### Table of transverse speed of sound and volume per atom for crystals that contain magnesium

Below are transverse speed of sound and volume per atom for 16 crystals that contain magnesium. Every value is a calculated result. The calculations used rigid-ion Morse and were run in LAMMPS 22 Jul 2025.

```json
[
  {"crystal": "MgTiO3", "structure": "R3c", "transverse speed of sound (km/s)": 5.170, "volume per atom (Å³)": 10.29},
  {"crystal": "Mg2SiGeO6", "structure": "C2/m", "transverse speed of sound (km/s)": 3.998, "volume per atom (Å³)": 9.05},
  {"crystal": "Mg3ZnSi4O12", "structure": "C2", "transverse speed of sound (km/s)": 4.148, "volume per atom (Å³)": 11.07},
  {"crystal": "MgGeSnO5", "structure": "Amm2", "transverse speed of sound (km/s)": 3.830, "volume per atom (Å³)": 11.81},
  {"crystal": "MgZn2SiO5", "structure": "P4/nmm", "transverse speed of sound (km/s)": 4.013, "volume per atom (Å³)": 10.49},
  {"crystal": "Mg2ZrSiO6", "structure": "R3", "transverse speed of sound (km/s)": 4.217, "volume per atom (Å³)": 10.53},
  {"crystal": "MgZn3Ge4O12", "structure": "C2", "transverse speed of sound (km/s)": 2.478, "volume per atom (Å³)": 12.91},
  {"crystal": "Mg4SiGeO8", "structure": "F-43m", "transverse speed of sound (km/s)": 4.816, "volume per atom (Å³)": 10.04},
  {"crystal": "Mg3ZnSi2O8", "structure": "P-3m1", "transverse speed of sound (km/s)": 3.620, "volume per atom (Å³)": 10.67},
  {"crystal": "Mg4NiO5", "structure": "C2/m", "transverse speed of sound (km/s)": 5.004, "volume per atom (Å³)": 9.46},
  {"crystal": "MgGe2O5", "structure": "P-1", "transverse speed of sound (km/s)": 3.565, "volume per atom (Å³)": 10.51},
  {"crystal": "MgNi3O4", "structure": "Pm-3m", "transverse speed of sound (km/s)": 4.347, "volume per atom (Å³)": 9.27},
  {"crystal": "Mg2TiSiO6", "structure": "R-3", "transverse speed of sound (km/s)": 4.598, "volume per atom (Å³)": 9.91},
  {"crystal": "Mg2Co3O5", "structure": "Imm2", "transverse speed of sound (km/s)": 2.745, "volume per atom (Å³)": 12.06},
  {"crystal": "Mg4ZrSiO8", "structure": "C2/m", "transverse speed of sound (km/s)": 4.123, "volume per atom (Å³)": 11.11},
  {"crystal": "MgScZnAl3O8", "structure": "R3m", "transverse speed of sound (km/s)": 4.503, "volume per atom (Å³)": 10.05}
]
```

The data show an inverse tendency. A higher transverse speed of sound generally comes with a smaller volume per atom. MgTiO3 and Mg2SiGeO6 are an example of an exception. Although the transverse speed of sound of MgTiO3 is higher, at 5.170 km/s against 3.998 km/s, its volume per atom is larger, at 10.29 Å³ against 9.05 Å³. The largest volume per atom in the table is that of MgZn3Ge4O12, 12.91 Å³. The smallest is that of Mg2SiGeO6, 9.05 Å³.